The table below lists the outward shift of the neighbours and maximum shift of a host atom of 6 point defects in crystals that contain silicon, calculated with PBE in GPAW 26.7.0.

| crystal | crystal structure | defect | mean outward shift of neighbours (Å) | max. shift of a host atom (Å) |
|---|---|---|---|---|
| Si4Ge5Sn | Cm | Si vacancy (site 2 of 4), cell of 29 atoms | -0.529 | 2.00 |
| Si3Ge2C | Imm2 | C-on-Ge antisite, cell of 30 atoms | -0.341 | 0.38 |
| SiGe2 | Imm2 | Ge vacancy (next to 4 Ge), cell of 29 atoms | -0.256 | 0.39 |
| Si2GeC3 | P3m1 | C vacancy (next to 3 Ge and 1 Si), cell of 23 atoms | -0.018 | 0.03 |
| Si3Ge5 | P3m1 | Ge-on-Si antisite (site 1 of 3), cell of 32 atoms | 0.038 | 0.05 |
| Si2Pb3C3 | – | C vacancy (site 2 of 3), sheet, cell of 31 atoms | 0.271 | 0.27 |

On the whole, the outward shift of the neighbours tended to be smaller where the maximum shift of a host atom was larger. An exception to this was found in the C vacancy in Si2Pb3C3 compared with the C vacancy in Si2GeC3: 0.27 Å against 0.03 Å for the maximum shift of a host atom, which is larger for the C vacancy in Si2Pb3C3, but 0.271 Å against -0.018 Å for the outward shift of the neighbours, which is larger for the C vacancy in Si2Pb3C3. At the top of the range for maximum shift of a host atom was the Si vacancy in Si4Ge5Sn with 2.00 Å. At the bottom was the C vacancy in Si2GeC3 with 0.03 Å.